This table covers 11 films with (010) faces that contain antimony. It shows the electron affinity, mean nearest-neighbour distance and band gap of each. The values were computed with PBEsol, using VASP 6.6.1.

```
crystal             crystal structure    film  electron affinity (eV)  mean nearest-neighbour distance (Å)  band gap (eV)
AlInBSb3(010)                      Cm   4.2 Å                    3.81                               2.3844          1.097
BiSb3Te4Se2(010)                   Cm   8.4 Å                    4.14                               2.7377          0.740
Al4SbAs2P(010)                     Cm   4.1 Å                    3.80                               2.3904          1.789
In4SbAsP2(010)                     Cm   8.6 Å                    3.96                               2.5774          1.011
Al3Ga3Sb2As3P(010)                 Cm  12.3 Å                    4.23                               2.4449          0.714
Al2GaInSb4(010)                    Cm   4.4 Å                    3.81                               2.6417          1.173
ZnSb(010)                        Pbca   3.8 Å                    3.72                               2.5423          0.913
Ga4InSb4P(010)                     Cm   4.3 Å                    3.88                               2.5093          1.071
Al3SbPN(010)                       Cm   5.4 Å                    4.74                               2.0861          0.307
GaAlSb2(010)                   Pmc2_1  22.5 Å                    4.09                               2.6436          0.506
GaIn2Sb3(010)                    Imm2  13.5 Å                    4.19                               2.7162          0.263
```

Crystals with a larger electron affinity mostly have a smaller band gap. This is a tendency, not a strict rule. An exception: AlInBSb3(010) has an electron affinity of 3.81 eV, above the 3.72 eV of ZnSb(010). Its band gap, 1.097 eV, is larger than the 0.913 eV of ZnSb(010). A similar electron affinity does not mean a similar band gap. AlInBSb3(010) and Al4SbAs2P(010) show this. Their electron affinities are 3.81 eV and 3.80 eV, their band gaps 1.097 eV and 1.789 eV. The largest electron affinity belongs to Al3SbPN(010), with 4.74 eV. The smallest belongs to ZnSb(010), with 3.72 eV.